# Films that contain antimony: minimum direct gap, ionisation energy and electron affinity

The following table gives the calculated minimum direct gap, ionisation energy and electron affinity for each of 10 films that contain antimony. All values were obtained with PW91 in VASP. Before these calculations, the structures were relaxed with a different method, PBEsol.

```
crystal             crystal structure    film  minimum direct gap (eV)  ionisation energy (eV)  electron affinity (eV)
Ba2AgSb(110)                  Heusler  11.6 Å                    0.405                     2.8                    2.68
Ga3SbAs2(010)                    Imm2  12.3 Å                    0.662                     4.6                    4.01
Al2Ga3InSb6(10-10)               P31m  19.7 Å                    0.606                     4.6                    4.00
AlGa4Sb5(11-20)                   R3m   8.7 Å                    1.025                     4.6                    4.03
In3SbP2(100)                    I-4m2   4.3 Å                    1.057                     4.7                    3.68
GaInSbAs(11-20)                   R3m   8.6 Å                    0.818                     4.8                    3.99
GaInSb2(11-20)                   P3m1   8.9 Å                    1.123                     4.8                    3.86
In3SbAsP(010)                    Imm2   4.4 Å                    1.002                     4.8                    3.80
Ga5Sb2As2P(11-20)                 R3m   8.2 Å                    1.079                     4.8                    4.04
Al6SbAs3P2(10-10)                P31m   6.0 Å                    1.131                     5.4                    4.51
```

The minimum direct gap ranges from 0.405 eV for Ba2AgSb(110) to 1.131 eV for Al6SbAs3P2(10-10). A larger minimum direct gap is generally accompanied by a higher ionisation energy in this table. Consider, as a counterexample, In3SbP2(100) and GaInSbAs(11-20). The minimum direct gap is 1.057 eV for In3SbP2(100) and 0.818 eV for GaInSbAs(11-20), whereas the ionisation energy is 4.7 eV and 4.8 eV, so the ionisation energy of In3SbP2(100) is lower despite its larger minimum direct gap. The mean minimum direct gap is 1.067 eV among the 4 crystals that contain phosphorus and 0.773 eV among the rest.